# On the elastic constant C33, Young's modulus and elastic constant C12 of crystals of space group R-3m

For 11 crystals of space group R-3m, the elastic constant C33, Young's modulus and elastic constant C12 were calculated with SevenNet-l3i5+D3(BJ) in SevenNet 0.13.0, and the results are collected in the following table. No calculation enters the mean atomic mass, which is fixed by the formula of each crystal.

```
crystal,C33 (GPa),mean atomic mass (u),Young's modulus (GPa),C12 (GPa)
Sc4AlN5,431.85,27.68,318.5,142
Sc8AlGaN10,417.52,29.82,300.6,140
LiAsO2,190.48,28.46,120.4,122
Nb2Mo2O11,29.85,36.91,58.6,62
Li3AgF4,153.99,25.59,58.3,49
Sb2Se3,57.04,96.09,54.3,34
Bi2S3,40.87,102.83,48.5,28
Bi2Te2S,37.30,141.04,44.5,25
Cs2CdS2O6,29.96,48.94,41.8,39
Bi2Se3,29.93,130.97,40.0,28
Cs3RbO2,18.08,86.03,12.0,12
```

At one end of the range lies Sc4AlN5, with a Young's modulus of 318.5 GPa, and at the other end lies Cs3RbO2, with a Young's modulus of 12.0 GPa. As a rule, though not without exceptions, the crystals with the higher Young's moduli are also those with the higher elastic constants C12. An exception is provided by Bi2S3 and Cs2CdS2O6. The Young's modulus is higher for Bi2S3, at 48.5 GPa compared with 41.8 GPa, yet the elastic constant C12 of Bi2S3 is lower, at 28 GPa compared with 39 GPa.